The table holds calculated mean nearest-neighbour distance and band gap. It covers 11 crystals that contain lead. The method is SCAN, and the program is VASP. The mean atomic mass is not a result of the calculations. It follows from the formula.

```
crystal                    mean atomic mass (u)  mean nearest-neighbour distance (Å)  band gap (eV)
ZrPb3 (I4/mmm)                              178                                 3.15           0.00
GePbO4 (Cmmm)                                57                                 1.94           0.00
BaPbO3 (cubic perovskite)                    79                                 2.34           0.00
Li2SnPb (P4/mmm)                             85                                 3.00           0.00
Ge7Pb (P3m1)                                 89                                 2.49           0.00
SiPbBi2 (R3m)                               163                                 2.85           0.00
SiSnPbC (Pmn2_1)                             92                                 2.30           0.00
Al2PbTe4 (I422)                             110                                 2.75           1.07
CsPbI3 (cubic perovskite)                   144                                 3.43           1.55
Cs2Pb2IBr5 (I4/mmm)                         121                                 3.22           1.74
SnPbSeS (R3m)                               109                                 2.86           0.45
```

Crystals with a higher mean atomic mass mostly have a larger mean nearest-neighbour distance as well. Compare Al2PbTe4 with Li2SnPb. The mean atomic mass of Al2PbTe4, 110 u, is higher than the 85 u of Li2SnPb. The mean nearest-neighbour distance of Al2PbTe4, 2.75 Å, is smaller than the 3.00 Å of Li2SnPb. This goes against the tendency. The mean nearest-neighbour distance ranges from 1.94 Å for GePbO4 to 3.43 Å for CsPbI3.